Values of minimum direct gaps for 7 crystals of space group I-42d follow. They were calculated with rSCAN in GPAW 26.7.0. Before these calculations, each structure was relaxed with PBE. The mean atomic mass is not calculated but follows from the formula.

<table>
<tr><th>crystal</th><th>minimum direct gap (eV)</th><th>mean atomic mass (u)</th></tr>
<tr><td>GaCuSe2</td><td>0.306</td><td>73</td></tr>
<tr><td>AuBS2</td><td>1.937</td><td>68</td></tr>
<tr><td>CuInS2</td><td>0.232</td><td>61</td></tr>
<tr><td>AgGaS2</td><td>1.346</td><td>60</td></tr>
<tr><td>YCuS2</td><td>1.767</td><td>54</td></tr>
<tr><td>AgBS2</td><td>2.559</td><td>46</td></tr>
<tr><td>AlCuS2</td><td>2.089</td><td>39</td></tr>
</table>

At 2.559 eV, the minimum direct gap of AgBS2 is the largest minimum direct gap in the table. At 0.232 eV, that of CuInS2 is the smallest minimum direct gap. A larger minimum direct gap tends to go with a lower mean atomic mass, with some exceptions. The trend does not hold for AuBS2 and AgGaS2. AuBS2 has the larger minimum direct gap, 1.937 eV against 1.346 eV, but its mean atomic mass is higher, 68 u against 60 u. The mean minimum direct gap is 1.099 eV among the 4 crystals that contain copper and 1.947 eV among the others.